The table below lists the maximum gap near the Fermi level and distance to the site's neighbours of 17 point defects in crystals that contain sulfur, all calculated with r2SCAN in GPAW 26.7.0.

| crystal | crystal structure | defect | max. gap near the Fermi level (eV) | mean distance to neighbours (Å) |
|---|---|---|---|---|
| Li2S | antifluorite | 7.69% Cl | 3.9 | 2.6369 |
| BeS | zinc blende | 6.25% As | 2.9 | 2.2054 |
| ZnS | P3m1 | 4.17% Cl | 2.4 | 2.5436 |
| Li3NbS4 | P-43m | 12.5% As | 2.0 | 2.6946 |
| GeS2 | – | 25% Ga, sheet | 1.9 | 2.2881 |
| BaS | rock salt | 25% La | 1.8 | 3.1393 |
| ZnAl2S4 | I-4 | 25% Ge | 1.7 | 2.4009 |
| K2S | antifluorite | Bi-doped, cell of 24 atoms | 1.4 | 3.4691 |
| Zn2GaCuS4 | I-42m | 6.25% Br | 1.3 | 2.6220 |
| Mo2SeS3 | – | 16.7% P, sheet | 1.1 | 2.3944 |
| MoS2 | – | 12.5% I, sheet | 1.1 | 2.8712 |
| Mg2Pb4SeS5 | P3m1 | Au-doped, cell of 36 atoms | 1.0 | 2.9501 |
| Bi2S2O | – | 12.5% P, sheet | 0.9 | 2.5679 |
| Mg3HgSe2S2 | P3m1 | 25% As | 0.8 | 2.6235 |
| Zn2TeS | P3m1 | 25% Al | 0.7 | 2.6839 |
| InAgS2 | I-42d | Zn-doped, cell of 32 atoms | 0.7 | 2.3821 |
| Pb2SeS | P4/nmm | 12.5% P | 0.3 | 2.9302 |

The largest distance to the site's neighbours in the table belongs to Bi-doped K2S (3.4691 Å), and the smallest to BeS with 6.25% As (2.2054 Å). In this table there is no clear relation between maximum gap near the Fermi level and distance to the site's neighbours.